# Summary: maximum gap near the Fermi level and distance to the site's neighbours of point defects in crystals that contain phosphorus

Using Quantum ESPRESSO with PBEsol, I calculated the maximum gap near the Fermi level and distance to the site's neighbours of 8 point defects in crystals that contain phosphorus, and these are the values.

| crystal | crystal structure | defect | max. gap near the Fermi level (eV) | mean distance to neighbours (Å) |
|---|---|---|---|---|
| Ga4As3P | R3m | 16.7% Te | 0.23 | 2.7077 |
| B2PN | P-4m2 | 25% S | 0.31 | 1.9209 |
| GaCuPCl | I2_12_12_1 | 12.5% Zn | 0.53 | 2.2929 |
| Ga4InP5 | R3m | 25% Zn | 0.85 | 2.3547 |
| AlInP2 | R3m | Hg-doped, cell of 28 atoms | 1.10 | 2.5032 |
| Al2GaP3 | P3m1 | Hg-doped, cell of 24 atoms | 1.11 | 2.4968 |
| GaP | zinc blende | 6.25% Ge | 1.27 | 2.3971 |
| P | – | 3.12% Sb, sheet | 1.67 | 2.5401 |

Knowing the maximum gap near the Fermi level of a crystal here says little about its distance to the site's neighbours. At the top of the range in distance to the site's neighbours is Ga4As3P with 16.7% Te with 2.7077 Å, at the bottom B2PN with 25% S with 1.9209 Å.